Table: density and Drude plasma energy of crystals of space group I4/mmm

Below: density and Drude plasma energy for 13 crystals of space group I4/mmm, as calculated with PBE in VASP 6.6.1.

\begin{tabular}{lrr}
\hline
crystal & density (g/cm³) & Drude plasma energy (eV) \\
\hline
TaAl3 & 6.82 & 2.0 \\
Zr2TiC3 & 6.04 & 2.7 \\
ZrH2 & 5.61 & 3.6 \\
LaCo2Si2 & 6.45 & 3.9 \\
LaPt2B2C & 11.43 & 4.7 \\
LaCu2Si2 & 6.20 & 4.8 \\
LuNi2Si2 & 7.92 & 5.1 \\
CaPd2Ge2 & 6.85 & 5.3 \\
CaNi2Si2 & 4.59 & 5.3 \\
Au2Pt & 19.10 & 6.8 \\
TaMo2 & 12.50 & 6.9 \\
Cu2Pt & 13.49 & 6.9 \\
Ag2Pt & 13.49 & 7.0 \\
\hline
\end{tabular}

The Drude plasma energy ranged from 2.0 eV for TaAl3 up to 7.0 eV for Ag2Pt. A higher Drude plasma energy tended to go with a higher density in this table. CaNi2Si2 and TaAl3 were one exception. Although CaNi2Si2 had the higher Drude plasma energy (5.3 eV, against 2.0 eV for TaAl3), its density of 4.59 g/cm³ was lower than the 6.82 g/cm³ of TaAl3. Although the Drude plasma energy was almost equal for Au2Pt and TaMo2 (6.8 eV, 6.9 eV), the density was 19.10 g/cm³ for Au2Pt and 12.50 g/cm³ for TaMo2.